Data set of crystals that contain lanthanum: volume per atom, effective electron mass and band gap

Here you will find 7 crystals that contain lanthanum, each with its volume per atom, effective electron mass and band gap. None of these values are measured. They come from PBE calculations run in VASP 6.6.1.

```
crystal               volume per atom (Å³)  electron mass (mₑ)  band gap (eV)
LaTaPb2O6 (Pmm2)                    18.147                0.41           1.96
La2TaAlO7 (Cmmm)                    14.660                0.29           0.66
NaLaHf2O6 (I-42m)                   13.475                1.53           3.94
LaYSc2O6 (P3m1)                     13.360                1.08           3.52
K2La2Zr3O10 (I4/mmm)                15.547                1.13           3.17
CsLaNb2O7 (P4/mmm)                  16.105                0.52           1.62
LaBiS3 (P3m1)                       26.537                0.56           1.64
```

NaLaHf2O6 has the largest effective electron mass in the table, at 1.53 mₑ. The smallest effective electron mass belongs to La2TaAlO7, at 0.29 mₑ. Across the table, a larger effective electron mass tends to go with a larger band gap. K2La2Zr3O10 and LaYSc2O6 are an example where the tendency fails: the effective electron mass of K2La2Zr3O10 is larger (1.13 mₑ against 1.08 mₑ), and still its band gap, 3.17 eV, is smaller than the 3.52 eV found for LaYSc2O6.

Volumes calculated with PBE tend to be a little larger than measured, which makes the densities slightly too low.